This table contains calculated values of elastic constant C33 and elastic constant C13 for 9 crystals of space group P-3m1. The calculations used PET-OMat-S and were carried out in UPET 0.3.1.

| crystal | C33 (GPa) | C13 (GPa) |
|---|---|---|
| TaMoC2 | 582.63 | 241.2 |
| Sc2GaN3 | 384.51 | 93.5 |
| NiPd | 279.70 | 124.6 |
| NiAuSb2 | 162.08 | 66.9 |
| Cd2SnS3 | 93.49 | 46.6 |
| In3Ag5 | 76.17 | 44.0 |
| HgPb2Se3 | 59.94 | 38.6 |
| Mn3CdTe4 | 50.21 | 30.8 |
| Hf2InS3 | 35.76 | 15.4 |

On the whole, elastic constant C13 follows elastic constant C33. Entries with a higher elastic constant C33 mostly show a higher elastic constant C13. The tendency does not hold for Sc2GaN3 compared with NiPd. Although the elastic constant C33 of Sc2GaN3 is higher (384.51 GPa against 279.70 GPa), its elastic constant C13, 93.5 GPa, is lower than the 124.6 GPa of NiPd.